Point defects in crystals that contain indium: change in volume per atom and maximum gap near the Fermi level

To get a feel for how such data can be read, we start from a table of 14 point defects in crystals that contain indium. Their change in volume per atom and maximum gap near the Fermi level were calculated with PBEsol in the unnamed code.

```
crystal       crystal structure                      defect  change in volume (%)  max. gap near the Fermi level (eV)
Y3Sc2InN6                  P3m1  Mg-doped, cell of 36 atoms                  -1.3                                0.59
Al2In2SbAs3                Pmm2   P-doped, cell of 32 atoms                  -0.7                                0.35
Al2InAsP2                  P3m1  Si-doped, cell of 54 atoms                   0.0                                1.14
Sc2GaIn2N5                  R3m   O-doped, cell of 40 atoms                   0.0                                0.99
Al2InN3                      Cm   O-doped, cell of 36 atoms                   0.4                                1.48
InP                 zinc blende  As-doped, cell of 32 atoms                   0.7                                0.50
Sc4InN5                    C2/m   C-doped, cell of 30 atoms                   0.7                                0.42
ScAlIn3N5                   R3m   C-doped, cell of 30 atoms                   0.8                                0.46
In2Si2O7                  Fd-3m  Ge-doped, cell of 44 atoms                   1.3                                1.84
AlGaIn2As2P2                 Cm  Pb-doped, cell of 32 atoms                   1.4                                0.30
InF3                       R-3c                    12.5% Sn                   2.2                                3.57
NbInO4                     P2/c  Pb-doped, cell of 24 atoms                   2.6                                1.47
AlGaInAsP2                   Cm  Te-doped, cell of 36 atoms                   2.7                                0.87
GaIn3P4                    Amm2                    12.5% Se                   3.2                                0.24
```

Sorting the table by maximum gap near the Fermi level leaves the values of change in volume per atom in no recognisable order, so the two appear unrelated in this set. Reading down the column, we find that the maximum gap near the Fermi level is largest for InF3 with 12.5% Sn, at 3.57 eV, and smallest for GaIn3P4 with 12.5% Se, at 0.24 eV.